Calculated refractive index, maximum zone-centre phonon frequency without LO shift and static permittivity of crystals with the rock-salt structure

For 10 crystals with the rock-salt structure, the refractive index, maximum zone-centre phonon frequency without LO shift and static permittivity were calculated with PBEsol, using VASP 6.6.1. The table collects the results.

```
crystal	long-wavelength refractive index	max. phonon at Γ, no LO shift (cm⁻¹)	static relative permittivity
MgSe	2.6	190.5	17
CsH	1.8	401.9	10
YbSe	2.5	137.4	12
LiF	1.4	314.9	9
RbCl	1.5	114.2	5
CaTe	2.6	162.1	12
MgTe	3.0	157.9	22
CsI	1.7	61.6	6
NaI	1.9	120.5	7
TlCl	2.2	76.9	20
```

The refractive index and the static permittivity tend to rise together: a higher refractive index usually comes with a higher static permittivity. CaTe and TlCl go against the tendency. With 2.6 against 2.2, the refractive index of CaTe is higher, while its static permittivity, 12, is lower than that of TlCl, 20. Of all entries, MgTe shows the highest static permittivity and RbCl the lowest static permittivity.